The volume per atom, band gap and density given here for 10 crystals of space group Pm that contain selenium came from HSE06+D3 calculations run in VASP. Mean atomic masses were taken from the formulas, not from the calculations.

```
crystal       mean atomic mass (u)  volume per atom (Å³)  band gap (eV)  density (g/cm³)
Bi3SbTe4Se2                    142                  32.1            0.6              7.3
BiSb3Te4Se2                    124                  31.0            0.4              6.7
InSbSe                         105                  34.0            1.4              5.1
WMoSe4                          99                  20.3            1.5              8.1
In2Sb2SeS                       97                  32.5            1.5              5.0
Sc2Sb2Te3Se3                    95                  28.4            0.7              5.6
Sc3SbTe4Se2                     92                  28.5            1.3              5.4
Sb5As3Se12                      89                  26.7            1.1              5.5
Ga4Se3S                         68                  24.4            2.1              4.7
Mo2SeS3                         61                  18.3            1.5              5.6
```

The largest volume per atom in the table belonged to InSbSe (34.0 Å³), the smallest to Mo2SeS3 (18.3 Å³). Where the volume per atom was larger, the mean atomic mass was mostly higher too. An example that did not follow was Sc3SbTe4Se2 against WMoSe4. The volume per atom was 28.5 Å³ for Sc3SbTe4Se2 and 20.3 Å³ for WMoSe4, yet the mean atomic mass of Sc3SbTe4Se2 (92 u) was lower than that of WMoSe4 (99 u). Bi3SbTe4Se2 and In2Sb2SeS had nearly the same volume per atom (32.1 Å³ and 32.5 Å³) but clearly different mean atomic masses (142 u and 97 u).